Table of mean nearest-neighbour distance and density of states near the Fermi level for films with (110) faces

This entry collects mean nearest-neighbour distance and density of states near the Fermi level of 14 films with (110) faces, each obtained with r2SCAN+D3(BJ) in the unnamed plane-wave code.

```
crystal        crystal structure    film  mean nearest-neighbour distance (Å)  DOS within 0.2 eV of the Fermi level (states/eV per atom)
LiAl(110)                  Fd-3m  20.2 Å                                 2.70                                                      0.155
LiAg(110)              CsCl type  11.1 Å                                 2.65                                                      0.287
TaC(110)               rock salt  11.0 Å                                 2.17                                                      0.339
TaNbC2(110)               P4/mmm   4.5 Å                                 2.14                                                      0.373
TiSi2(110)                  Fddd   6.2 Å                                 2.38                                                      0.442
TiAlCu2(110)             Heusler   8.4 Å                                 2.55                                                      0.584
HfCd(110)                 P4/nmm   8.6 Å                                 2.98                                                      0.743
IrO2(110)               I4_1/amd   4.1 Å                                 1.92                                                      0.772
TiMoN(110)                I4_1md   7.4 Å                                 1.98                                                      0.773
Zr3Si(110)                P4_2/n   7.7 Å                                 2.75                                                      0.910
Zr4AgAu(110)              P4/mmm   9.2 Å                                 2.92                                                      1.329
Ti4Al5Ag(110)             P4/mmm   4.0 Å                                 2.68                                                      1.351
LaSe(110)              rock salt   4.3 Å                                 2.91                                                      1.367
AgSe(110)            zinc blende   6.3 Å                                 2.52                                                      1.391
```

The density of states near the Fermi level of AgSe(110), 1.391 states/eV per atom, is the highest density of states near the Fermi level listed, while that of LiAl(110), 0.155 states/eV per atom, is the lowest density of states near the Fermi level. No clear link between mean nearest-neighbour distance and density of states near the Fermi level appears among these crystals. The mean nearest-neighbour distance barely separates LiAl(110) (2.70 Å) from Ti4Al5Ag(110) (2.68 Å). The density of states near the Fermi level does: 0.155 states/eV per atom against 1.351 states/eV per atom.